### Table of density of states near the Fermi level, mean nearest-neighbour distance and formation energy: crystals that contain tin

I computed the density of states near the Fermi level, mean nearest-neighbour distance and formation energy for 14 crystals that contain tin with LDA, using the unnamed code, and collect the results in the following table. I obtained the mean atomic mass from the formula of each crystal, not from the calculations.

| crystal | structure | DOS within 0.2 eV of the Fermi level (states/eV per atom) | mean atomic mass (u) | mean nearest-neighbour distance (Å) | formation energy (eV/atom) |
|---|---|---|---|---|---|
| In2CdSnO6 | P-6m2 | 0.10 | 56 | 2.06 | −1.559 |
| Nb2Si3Sn2C3 | R3m | 0.57 | 54 | 2.13 | 0.372 |
| Hf2Si3Sn2C3 | R3m | 0.32 | 71 | 2.16 | 0.248 |
| GeSn3C2 | I-4m2 | 0.32 | 75 | 2.24 | 0.598 |
| Si3Sn2Pb2C3 | R3m | 0.23 | 77 | 2.25 | 0.348 |
| CaMg5GeSnO2 | Amm2 | 0.11 | 38 | 2.29 | −1.314 |
| Mn3Sn | P6_3/mmc | 1.42 | 71 | 2.44 | 0.179 |
| Ni3Sn2Sb2 | C2/m | 0.40 | 94 | 2.53 | −0.243 |
| Cu2AgSn | P2_1/m | 0.26 | 88 | 2.60 | 0.032 |
| Cu3Au3Sn2 | Amm2 | 0.26 | 127 | 2.62 | −0.009 |
| CoAuSn8 | C222 | 0.38 | 121 | 2.66 | −0.129 |
| Cu3Ag3Sn2 | Pmm2 | 0.26 | 94 | 2.70 | 0.044 |
| Ge2Sn2Te3Se3 | Cm | 0.40 | 100 | 2.74 | −0.193 |
| AgAuSn8 | C222 | 0.45 | 125 | 2.84 | −0.064 |

Crystals with a higher mean atomic mass mostly have a larger mean nearest-neighbour distance as well. Not every pair follows this. For Hf2Si3Sn2C3 the mean atomic mass is 71 u and for CaMg5GeSnO2 it is 38 u, so Hf2Si3Sn2C3 has the higher mean atomic mass, yet the mean nearest-neighbour distance of Hf2Si3Sn2C3, 2.16 Å, is smaller than that of CaMg5GeSnO2, 2.29 Å.